## Band gaps of crystals of four elements

Below are band gaps of 6 crystals of four elements, calculated with LAK using VASP. The calculations start from structures already relaxed with PBE. Only the mean atomic mass is not calculated. It is fixed by the formula.

| crystal | mean atomic mass (u) | band gap (eV) |
|---|---|---|
| Sr3ZrSn2O9 (P-3m1) | 49 | 3.886 |
| Sr2ZrTiO6 (P4/mbm) | 41 | 2.504 |
| YSc4Al2N7 (R3m) | 30 | 0.697 |
| Mn2NiAuPb2 (R3m) | 130 | 0.000 |
| Zr2HfCN2 (P3m1) | 67 | 0.000 |
| Ta4Nb4P3C5 (Cm) | 78 | 0.000 |

The 3 crystals that contain zirconium have a mean band gap of 2.130 eV, the others one of 0.232 eV. Crystals with a higher mean atomic mass mostly have a smaller band gap. The trend does not hold for Sr3ZrSn2O9 and YSc4Al2N7. Although the mean atomic mass of Sr3ZrSn2O9 is higher (49 u versus 30 u), its band gap is larger (3.886 eV versus 0.697 eV).